Here, 18 point defects in crystals that contain germanium are listed with their distance to the site's neighbours, change in volume per atom and density of states near the Fermi level. Each value was computed with PBEsol in GPAW.

```json
[
  {"crystal": "MnAlGe", "crystal structure": "P4/nmm", "defect": "12.5% Mg", "mean distance to neighbours (Å)": 2.69, "change in volume (%)": 2.758, "DOS within 0.4 eV of the Fermi level (states/eV per atom)": 0.479},
  {"crystal": "NbMoGe4", "crystal structure": "Pmc2_1", "defect": "12.5% Sn", "mean distance to neighbours (Å)": 2.90, "change in volume (%)": 3.343, "DOS within 0.4 eV of the Fermi level (states/eV per atom)": 0.395},
  {"crystal": "ScTaGe2Te2", "crystal structure": "P4mm", "defect": "Bi-doped, cell of 24 atoms", "mean distance to neighbours (Å)": 2.90, "change in volume (%)": 2.872, "DOS within 0.4 eV of the Fermi level (states/eV per atom)": 0.332},
  {"crystal": "Ti3GeC2", "crystal structure": "P6_3/mmc", "defect": "In-doped, cell of 48 atoms", "mean distance to neighbours (Å)": 2.94, "change in volume (%)": 1.116, "DOS within 0.4 eV of the Fermi level (states/eV per atom)": 0.296},
  {"crystal": "PdPt3Si2Ge2", "crystal structure": "Pm", "defect": "12.5% As", "mean distance to neighbours (Å)": 2.60, "change in volume (%)": 0.959, "DOS within 0.4 eV of the Fermi level (states/eV per atom)": 0.291},
  {"crystal": "Ti2Si3Ge", "crystal structure": "P2/c", "defect": "25% Nb", "mean distance to neighbours (Å)": 2.85, "change in volume (%)": 0.861, "DOS within 0.4 eV of the Fermi level (states/eV per atom)": 0.290},
  {"crystal": "TaWSi2Ge2", "crystal structure": "Amm2", "defect": "Ga-doped, cell of 36 atoms", "mean distance to neighbours (Å)": 2.70, "change in volume (%)": 0.103, "DOS within 0.4 eV of the Fermi level (states/eV per atom)": 0.278},
  {"crystal": "Ge3Sn", "crystal structure": "P6_3mc", "defect": "16.7% Ga", "mean distance to neighbours (Å)": 2.54, "change in volume (%)": 0.052, "DOS within 0.4 eV of the Fermi level (states/eV per atom)": 0.277},
  {"crystal": "WMoSi3Ge", "crystal structure": "P4mm", "defect": "16.7% In, +0.75% biaxial strain in the (001) plane", "mean distance to neighbours (Å)": 2.73, "change in volume (%)": 3.492, "DOS within 0.4 eV of the Fermi level (states/eV per atom)": 0.274},
  {"crystal": "WSiGe", "crystal structure": "I4mm", "defect": "20% Sb", "mean distance to neighbours (Å)": 2.75, "change in volume (%)": 3.420, "DOS within 0.4 eV of the Fermi level (states/eV per atom)": 0.222},
  {"crystal": "WMoSi2Ge2", "crystal structure": "P4mm", "defect": "Re-doped, cell of 24 atoms", "mean distance to neighbours (Å)": 2.66, "change in volume (%)": -0.349, "DOS within 0.4 eV of the Fermi level (states/eV per atom)": 0.193},
  {"crystal": "Si2Ge3Pb", "crystal structure": "Cm", "defect": "25% Al", "mean distance to neighbours (Å)": 2.48, "change in volume (%)": 1.137, "DOS within 0.4 eV of the Fermi level (states/eV per atom)": 0.190},
  {"crystal": "Ge", "crystal structure": "I4_1/amd", "defect": "6.25% As, +0.5% biaxial strain in the (001) plane", "mean distance to neighbours (Å)": 2.53, "change in volume (%)": 0.805, "DOS within 0.4 eV of the Fermi level (states/eV per atom)": 0.167},
  {"crystal": "Si2GeSn", "crystal structure": "P3m1", "defect": "Sb-doped, cell of 36 atoms", "mean distance to neighbours (Å)": 2.60, "change in volume (%)": 0.209, "DOS within 0.4 eV of the Fermi level (states/eV per atom)": 0.146},
  {"crystal": "Si2GeSnC2", "crystal structure": "P3m1", "defect": "8.33% Ga", "mean distance to neighbours (Å)": 2.34, "change in volume (%)": -0.187, "DOS within 0.4 eV of the Fermi level (states/eV per atom)": 0.144},
  {"crystal": "Ge4Sn", "crystal structure": "R3m", "defect": "Sb-doped, cell of 30 atoms", "mean distance to neighbours (Å)": 2.64, "change in volume (%)": 0.784, "DOS within 0.4 eV of the Fermi level (states/eV per atom)": 0.141},
  {"crystal": "SiGe2Sn", "crystal structure": "P3m1", "defect": "11.1% In", "mean distance to neighbours (Å)": 2.56, "change in volume (%)": -0.284, "DOS within 0.4 eV of the Fermi level (states/eV per atom)": 0.131},
  {"crystal": "SnGeSiC", "crystal structure": "P3m1", "defect": "11.1% B, −3% biaxial strain in the (0001) plane", "mean distance to neighbours (Å)": 1.97, "change in volume (%)": 0.519, "DOS within 0.4 eV of the Fermi level (states/eV per atom)": 0.100}
]
```

In most cases, a higher density of states near the Fermi level goes with a larger distance to the site's neighbours. One exception can be seen when PdPt3Si2Ge2 with 12.5% As is compared with WSiGe with 20% Sb. PdPt3Si2Ge2 with 12.5% As has the higher density of states near the Fermi level, 0.291 states/eV per atom against 0.222 states/eV per atom. But its distance to the site's neighbours is smaller, 2.60 Å against 2.75 Å. The mean distance to the site's neighbours differs between two groups. It is 2.44 Å for the 6 crystals that contain tin. It is 2.73 Å for the others. The largest distance to the site's neighbours in the table belongs to In-doped Ti3GeC2 (2.94 Å). The smallest distance to the site's neighbours belongs to SnGeSiC with 11.1% B (1.97 Å).